**Minimum direct gap and volume per atom for a set of crystals of space group C2/m**

So far, 12 crystals of space group C2/m have been calculated with PBE in VASP, and their minimum direct gap and volume per atom are listed in the table.

```
crystal    minimum direct gap (eV)  volume per atom (Å³)
CsRbLi4I6                    3.619                37.316
Pb7SeS6                      0.484                27.512
Mn4HgO8                      0.316                18.601
Ba4TaGaO8                    3.305                16.318
ZrO2                         4.568                15.101
Ag2CO3                       0.523                14.020
NaSc2CuO4                    2.918                12.931
MgGeC2N4                     1.554                12.415
YSc4AlN6                     0.684                11.655
YSc6AlN8                     0.182                11.625
Li5SbO5                      3.215                10.006
ZrSi3O8                      3.014                 9.186
```

Ranked by minimum direct gap, ZrO2 stands at the top with 4.568 eV and YSc6AlN8 at the bottom with 0.182 eV. Here, volume per atom seems unrelated to minimum direct gap. Of the crystals listed, 3 contain nitrogen. Their mean minimum direct gap is 0.807 eV, while the remaining ones average 2.440 eV.

With PBE, calculated volumes tend to be slightly too large, and densities accordingly slightly too low.